## Calculated maximum zone-centre phonon frequency without LO shift, mean nearest-neighbour distance, shear modulus and elastic constant C33 across crystals that contain tantalum

The values of maximum zone-centre phonon frequency without LO shift, mean nearest-neighbour distance, shear modulus and elastic constant C33 in the table come from PET-OMat-S calculations in UPET on 9 crystals that contain tantalum.

| crystal | max. phonon at Γ, no LO shift (cm⁻¹) | mean nearest-neighbour distance (Å) | shear modulus (GPa) | C33 (GPa) |
|---|---|---|---|---|
| LiYTa (P6_3/mmc) | 395 | 2.8176 | 20 | 144 |
| LiScTa (P6_3/mmc) | 424 | 2.7313 | 29 | 195 |
| Sr2ZrTaO6 (P4/mmm) | 707 | 2.2116 | 74 | 330 |
| Ta3NbNi8 (P3m1) | 380 | 2.4992 | 77 | 344 |
| TiTaIr2 (P4/mmm) | 285 | 2.7127 | 94 | 363 |
| Li2TaNbO6 (P4/m) | 865 | 2.0688 | 97 | 465 |
| TaNbO4 (I4_1md) | 715 | 2.0240 | 104 | 331 |
| Ta2NbC3 (P-6) | 747 | 2.1474 | 120 | 585 |
| TaMoN2 (P-3m1) | 550 | 2.2056 | 205 | 724 |

- Where the elastic constant C33 is higher, the shear modulus is usually higher too.
- One exception involves TiTaIr2 and TaNbO4. The elastic constant C33 of TiTaIr2 is higher (363 GPa against 331 GPa), but its shear modulus is lower (94 GPa against 104 GPa).
- The elastic constant C33 ranges from 144 GPa for LiYTa to 724 GPa for TaMoN2.
- The mean elastic constant C33 reaches 268 GPa among the 3 crystals that contain lithium and 446 GPa among the rest.